Crystals that contain phosphorus: densities of states near the Fermi level

For 10 crystals that contain phosphorus, the densities of states near the Fermi level were calculated with PBEsol using GPAW 26.7.0, and the results are collected in the table below. The geometries come from an earlier relaxation with PBE. The mean atomic mass is not a result of the calculations. It follows directly from the chemical formula.

```
crystal           mean atomic mass (u)  DOS within 0.2 eV of the Fermi level (states/eV per atom)
LiLaPbP2 (Pmmm)                  83.00                                                        0.3
WP2 (C2/m)                       81.93                                                        0.3
Cr2AsP (Pmn2_1)                  52.47                                                        1.1
Cu2PbPN (P4/mmm)                 75.85                                                        0.7
Ta2VMoP4 (Pm)                    79.09                                                        0.4
ZrHfCuP (P2_1/m)                 91.06                                                        0.7
AlInSbP (P3m1)                   73.63                                                        0.1
ZrHfNiP (P2_1/m)                 89.85                                                        0.7
MoP2 (Cmc2_1)                    52.63                                                        0.2
Ni2P (P-62m)                     49.45                                                        0.6
```

The density of states near the Fermi level ranges from 0.1 states/eV per atom for AlInSbP to 1.1 states/eV per atom for Cr2AsP. Knowing the density of states near the Fermi level of a crystal in this table tells us little about its mean atomic mass. Calculations of this kind do not tell us whether all of these crystals can actually be made, and some of them exist only on paper.